Change in volume per atom and distance to the site's neighbours of point defects in crystals that contain tantalum

In this example we look at 11 point defects in crystals that contain tantalum. For each of them the table gives the change in volume per atom and distance to the site's neighbours, all calculated with PBEsol using the unnamed code.

```
crystal    crystal structure                      defect  change in volume (%)  mean distance to neighbours (Å)
TaSi4C5                  R3m  As-doped, cell of 40 atoms                 3.378                            2.224
TaInSe2S2             P2_1/c                      25% As                 1.999                            2.569
Ta2O5                   Pmmn                        5% C                 1.304                            2.149
Ta3SiC2             P6_3/mmc                       25% B                 1.293                            2.240
TaSiAs                P4/nmm                    12.5% Zr                 1.220                            2.719
Ta4AlC3             P6_3/mmc                    12.5% Hg                 0.504                            3.013
HfTa4C5                 R-3m                        5% N                -0.127                            2.279
TaTe4                 P4/mcc   W-doped, cell of 40 atoms                -0.275                            2.826
TaCo3             Cu3Au type                     12.5% W                -0.447                            2.509
TaAgO3                  R-3c  Ti-doped, cell of 40 atoms                -1.008                            1.981
LiTaO3                   R3c   B-doped, cell of 40 atoms                -1.073                            2.153
```

If we compare the distance to the site's neighbours with the change in volume per atom, no clear pattern appears in these data. It can also help to split the table into groups. The 3 crystals that contain oxygen have a mean distance to the site's neighbours of 2.094 Å, while the rest have a mean of 2.547 Å.